The table below lists transverse speed of sound, mean nearest-neighbour distance, elastic constant C33 and shear modulus for 16 crystals of space group P4/mmm. All values are calculated, using CHGNet 0.3.0 in the chgnet package.

```
crystal,transverse speed of sound (km/s),mean nearest-neighbour distance (Å),C33 (GPa),shear modulus (GPa)
SrCoCO2,3.15,2.046,473.00,54.95
Re2MoO9,3.95,1.891,472.28,95.51
LiTiO2,3.65,1.986,421.19,54.33
NbPbNO2,2.67,2.218,308.33,59.13
Sr2HfMnO6,3.29,2.124,292.16,69.56
BaCoCO2,3.06,2.138,259.85,56.76
NiSi,2.53,2.460,252.43,41.45
KLaSn2O6,3.23,2.212,248.48,63.62
AuPt,1.18,2.797,212.40,26.55
CdCoO2,2.30,2.271,200.23,37.64
Ba2NbFeO6,3.18,2.180,176.04,62.32
BaCaMn2O6,2.12,2.110,168.57,23.84
FeNi,1.84,2.486,145.41,28.72
BaHfSO2,2.60,2.387,136.59,46.53
BaSnSO2,2.54,2.394,132.92,36.83
CaCuO2,3.13,2.081,131.27,45.97
```

There is a rough inverse trend. A larger mean nearest-neighbour distance mostly comes with a lower transverse speed of sound. BaCaMn2O6 and NbPbNO2 are a counterexample. With 2.218 Å against 2.110 Å, NbPbNO2 has the larger mean nearest-neighbour distance. But its transverse speed of sound is higher: 2.67 km/s, against 2.12 km/s for BaCaMn2O6.

The mean nearest-neighbour distance ranges from 1.891 Å for Re2MoO9 to 2.797 Å for AuPt. Sr2HfMnO6 and BaCaMn2O6 have nearly the same mean nearest-neighbour distance, 2.124 Å and 2.110 Å. Their transverse speeds of sound differ clearly: 3.29 km/s against 2.12 km/s.

These calculations do not show whether all of these crystals can be made. Some exist only on paper.